### Computed density, effective hole mass and formation energy across crystals of four elements

Calculations with PBEsol in the unnamed plane-wave code gave the density, effective hole mass and formation energy shown here. The set covers 8 crystals of four elements.

```
crystal      structure  density (g/cm³)  hole mass (mₑ)  formation energy (eV/atom)
TiSnPb2O6       P4/mmm            8.790             0.5                      −1.888
BaTi2PbO6         I4mm            7.065             0.9                      −2.803
La3Ti2N3O4       I-4m2            6.564             0.6                      −2.597
YInAsN            P3m1            5.446             0.2                      −0.743
ZnSiSbAs    I2_12_12_1            5.001             0.1                      −0.025
Zn4CdSe2S3         R3m            4.850             0.3                      −0.714
Zn3Cd2SeS4       I-4m2            4.774             0.3                      −0.714
Mg2GeSnP4          I-4            3.232             0.3                      −0.293
```

In most cases, where the density is higher, the formation energy is lower. Not all pairs follow the trend. ZnSiSbAs has a higher density than Zn3Cd2SeS4 (5.001 g/cm³ vs. 4.774 g/cm³). Its formation energy is higher, though: −0.025 eV/atom vs. −0.714 eV/atom.